### Computed values for crystals that contain hydrogen: density, minimum direct gap and volume per atom

The following table gives calculated values for 8 crystals that contain hydrogen: the density, minimum direct gap and volume per atom, obtained with r2SCAN in VASP 6.6.1.

| crystal | structure | density (g/cm³) | minimum direct gap (eV) | volume per atom (Å³) |
|---|---|---|---|---|
| In2H2C | I-4m2 | 4.40 | 1.32 | 18.377 |
| NaAuH2S2 | Pm | 4.54 | 1.46 | 17.442 |
| CsPbHCO3 | P-6m2 | 5.30 | 1.53 | 17.939 |
| BaSrHN | Cm | 4.69 | 2.17 | 21.256 |
| YHSe | P-6m2 | 5.61 | 2.35 | 16.665 |
| BaH2 | P6_3/mmc | 4.54 | 3.29 | 16.991 |
| LiHS | Pcca | 1.42 | 3.97 | 15.565 |
| KHO | R3m | 2.12 | 4.18 | 14.683 |

Of the crystals in the table, BaSrHN has the largest volume per atom (21.256 Å³) and KHO has the smallest volume per atom (14.683 Å³). Crystals with a larger volume per atom tend to have a smaller minimum direct gap, though not without exception. Compare BaSrHN with NaAuH2S2: the volume per atom is larger for BaSrHN (21.256 Å³) than for NaAuH2S2 (17.442 Å³), while the minimum direct gap of BaSrHN (2.17 eV) is larger than that of NaAuH2S2 (1.46 eV). This is an exception to the tendency.